Listed below are 11 crystals that contain silver together with their volume per atom and minimum optical phonon frequency, each obtained from a PBEsol calculation in VASP.

```
crystal            volume per atom (Å³)  min. optical phonon at Γ (cm⁻¹)
LiTiAg2 (Heusler)                 15.82                             95.6
LiTa2AgO6 (R3)                    11.42                             64.9
Na3Ag3As2 (R-3m)                  22.63                             51.7
Ag2HgI4 (I-4)                     35.87                             28.1
GaAg2BiO4 (P-3m1)                 14.58                             26.9
KNa2AgO2 (I4mm)                   18.22                             84.0
ZnAgPS4 (I-4)                     21.37                             54.9
Lu2TlAg (Heusler)                 23.17                             66.7
BaAgSeF (P4/nmm)                  21.45                             54.7
NaAgHgO2 (I4mm)                   15.27                             53.8
LiCdAg2 (Heusler)                 16.91                             94.9
```

There is no evident trend linking the volume per atom to the minimum optical phonon frequency across these entries. In terms of volume per atom, Ag2HgI4 (35.87 Å³) and LiTa2AgO6 (11.42 Å³) mark the two ends of the range. Among the crystals that contain oxygen, 4 in all, the mean volume per atom comes to 14.87 Å³, whereas the other entries give a mean of 22.46 Å³.

These results do not establish that all the crystals listed can be made, and some of them exist only on paper.